## Zirconium-doped crystals: maximum gap near the Fermi level and maximum atomic spin moment

For 9 zirconium-doped crystals, the table reports the maximum gap near the Fermi level and maximum atomic spin moment. These are calculated values: VASP 6.6.1 was used with HSE06 throughout. The geometries were not relaxed with the method used for the values here, but with r2SCAN.

| crystal | crystal structure | defect | max. gap near the Fermi level (eV) | max. spin moment of an atom (μB) |
|---|---|---|---|---|
| BiVO4 | I4_1/a | Zr-doped, cell of 24 atoms | 2.60 | 0.9 |
| Na3BiO4 | P2/c | Zr-doped, cell of 32 atoms | 2.36 | 0.4 |
| KNbO3 | Amm2 | Zr-doped, cell of 40 atoms | 3.27 | 0.1 |
| ZnS | P6_3mc | Zr-doped, cell of 32 atoms | 2.56 | 1.2 |
| Ba2LaTaO6 | R-3 | Zr-doped, cell of 40 atoms | 4.62 | 0.1 |
| CaF2 | fluorite | Zr-doped, cell of 24 atoms | 7.38 | 1.4 |
| GaP | zinc blende | Zr-doped, cell of 32 atoms | 1.52 | 0.5 |
| Al2O3 | Pbcn | Zr-doped, cell of 40 atoms | 5.29 | 0.7 |
| BiFeO3 | R3c | Zr-doped, cell of 40 atoms | 1.39 | 4.2 |

The maximum gap near the Fermi level ranges from 1.39 eV for Zr-doped BiFeO3 to 7.38 eV for Zr-doped CaF2. The maximum atomic spin moment does not follow the maximum gap near the Fermi level in any clear way here. The 3 crystals that contain bismuth have a mean maximum gap near the Fermi level of 2.12 eV, and the others one of 4.11 eV.